Here are 11 crystals of three elements, each with its density, volume per atom and minimum direct gap. The numbers come from calculations with r2SCAN, run in VASP.

```json
[
  {"crystal": "SnPb2S3", "structure": "P-3m1", "density (g/cm³)": 6.7, "volume per atom (Å³)": 25.968, "minimum direct gap (eV)": 0.28},
  {"crystal": "CdPbSe2", "structure": "P6_3mc", "density (g/cm³)": 6.5, "volume per atom (Å³)": 30.550, "minimum direct gap (eV)": 1.63},
  {"crystal": "CsTlF3", "structure": "Fm-3m", "density (g/cm³)": 6.0, "volume per atom (Å³)": 21.896, "minimum direct gap (eV)": 2.99},
  {"crystal": "TlGeI3", "structure": "cubic perovskite", "density (g/cm³)": 5.5, "volume per atom (Å³)": 39.521, "minimum direct gap (eV)": 0.34},
  {"crystal": "Zn5Te4S", "structure": "R3m", "density (g/cm³)": 5.4, "volume per atom (Å³)": 26.699, "minimum direct gap (eV)": 0.96},
  {"crystal": "ScGa3N4", "structure": "Pm", "density (g/cm³)": 5.3, "volume per atom (Å³)": 12.181, "minimum direct gap (eV)": 2.63},
  {"crystal": "NaAgO", "structure": "I4/mmm", "density (g/cm³)": 4.8, "volume per atom (Å³)": 16.971, "minimum direct gap (eV)": 1.75},
  {"crystal": "Mg3GeO4", "structure": "Cmmm", "density (g/cm³)": 4.2, "volume per atom (Å³)": 10.374, "minimum direct gap (eV)": 2.70},
  {"crystal": "Al2HgS4", "structure": "I-4", "density (g/cm³)": 4.0, "volume per atom (Å³)": 22.734, "minimum direct gap (eV)": 2.61},
  {"crystal": "NaScF4", "structure": "P-6", "density (g/cm³)": 3.8, "volume per atom (Å³)": 10.513, "minimum direct gap (eV)": 6.68},
  {"crystal": "B5P3N2", "structure": "R3m", "density (g/cm³)": 3.1, "volume per atom (Å³)": 9.398, "minimum direct gap (eV)": 1.37}
]
```

The density is highest for SnPb2S3 (6.7 g/cm³) and lowest for B5P3N2 (3.1 g/cm³). In most cases, the crystals with the higher density also show the larger volume per atom. SnPb2S3 and TlGeI3 go against this tendency. SnPb2S3 has the higher density, 6.7 g/cm³ against 5.5 g/cm³. Yet its volume per atom is smaller, 25.968 Å³ against 39.521 Å³. The tendency also breaks down for ScGa3N4 and Al2HgS4. With 5.3 g/cm³, ScGa3N4 has a higher density than Al2HgS4, which has 4.0 g/cm³. Even so, the volume per atom of ScGa3N4 is smaller, at 12.181 Å³ versus 22.734 Å³. Every density here comes from one relation. It is the mean atomic mass, in u, over the volume per atom, in Å³. Multiplying by 1.6605 gives g/cm³.